We report here the lattice parameter c, volume per atom and density of 12 crystals with the rutile structure, as calculated at the PET-OMat-S level in UPET 0.3.1. It should be borne in mind that the mean atomic mass is determined by the formula and not by the calculations.

| crystal | c (Å) | mean atomic mass (u) | volume per atom (Å³) | density (g/cm³) |
|---|---|---|---|---|
| SnSe2 | 4.0319 | 92 | 29.0 | 5.283 |
| HfS2 | 3.6943 | 81 | 22.9 | 5.874 |
| PtO2 | 3.2093 | 76 | 11.3 | 11.139 |
| OsO2 | 3.2131 | 74 | 11.0 | 11.230 |
| TaO2 | 2.8820 | 71 | 12.0 | 9.863 |
| HfO2 | 3.2228 | 70 | 12.7 | 9.176 |
| Mo2N | 2.8848 | 69 | 12.5 | 9.143 |
| RhO2 | 3.1108 | 45 | 10.6 | 7.030 |
| ZrO2 | 3.2652 | 41 | 13.1 | 5.213 |
| TiO2 | 2.9669 | 27 | 10.7 | 4.131 |
| MgC2 | 4.9866 | 16 | 12.9 | 2.068 |
| CO2 | 2.1572 | 15 | 10.8 | 2.254 |

Values of the volume per atom range from 10.6 Å³ for RhO2 to 29.0 Å³ for SnSe2. A larger lattice parameter c is, on the whole, accompanied by a larger volume per atom.

OsO2 and Mo2N depart from this pattern: with 3.2131 Å against 2.8848 Å, OsO2 has the larger lattice parameter c, yet its volume per atom of 11.0 Å³ is smaller than the 12.5 Å³ found for Mo2N. In the series TiO2 10.7 Å³, ZrO2 13.1 Å³, HfO2 12.7 Å³, in which a single element is replaced by the next one down its group, the volume per atom does not change monotonically. Separating the table into the 8 crystals that contain oxygen and the others gives mean volumes per atom of 11.5 Å³ and 19.3 Å³ respectively.